**Table of band gap and surface energy for films with (001) faces that contain oxygen**

The following table covers 9 films with (001) faces that contain oxygen. The band gap and surface energy given there were calculated in CP2K 2026.2 with PBE.

```
crystal        crystal structure    film  band gap (eV)  surface energy (J/m²)
NaLuO2(001)             I4_1/amd   7.5 Å          2.844                    0.8
SiO2(001)               P4_12_12   5.3 Å          3.248                    1.9
MgO(001)                   Pm-3n   3.8 Å          0.000                    2.3
SiGeO4(001)               P2_1/c   9.4 Å          2.566                    1.4
LaScO3(001)                 Pnma  11.4 Å          3.640                    1.1
GeO2(001)               P4_2/mnm   8.7 Å          0.261                    1.9
Y2ZrCdO6(001)             P2_1/c   8.6 Å          2.176                    1.2
SrRuO3(001)                 Pnma   8.3 Å          0.000                    1.1
Sr2FeO4(001)              I4/mmm   6.2 Å          0.000                    0.5
```

There is no evident connection between the band gap and the surface energy among these crystals.